# Computed change in volume per atom and distance to the site's neighbours for point defects in crystals that contain tungsten

For 12 point defects in crystals that contain tungsten, we calculated change in volume per atom and distance to the site's neighbours with SCAN in VASP. The results are in the table.

| crystal | crystal structure | defect | change in volume (%) | mean distance to neighbours (Å) |
|---|---|---|---|---|
| WSi2 | I4/mmm | 25% Bi | 18.7 | 2.824 |
| WO3 | P4/ncc | Ta-doped, cell of 32 atoms | 4.0 | 1.980 |
| TiW | Cmmm | 25% Hf | 2.8 | 2.757 |
| WMoO6 | P4mm | 16.7% N | 1.8 | 1.800 |
| TaWSi3Ge | Amm2 | Sb-doped, cell of 36 atoms | 1.7 | 2.759 |
| HfWO5 | Pmma | Ta-doped, cell of 28 atoms | 1.4 | 1.962 |
| W4Si7Ge | Amm2 | As-doped, cell of 24 atoms | 0.9 | 2.661 |
| Ta3W3N4 | P4mm | 25% O | 0.5 | 2.226 |
| WB2 | P6_3/mmc | 12.5% C | 0.4 | 1.679 |
| WS3 | ReO3 type | Mo-doped, cell of 32 atoms | 0.1 | 2.331 |
| W | bcc | 12.5% Mo | -0.1 | 2.730 |
| NbWCN | P3m1 | 25% Ta | -0.1 | 2.227 |

WSi2 with 25% Bi has the largest distance to the site's neighbours, at 2.824 Å. WB2 with 12.5% C has the smallest distance to the site's neighbours, at 1.679 Å. In this set, the change in volume per atom does not follow the distance to the site's neighbours in any clear way.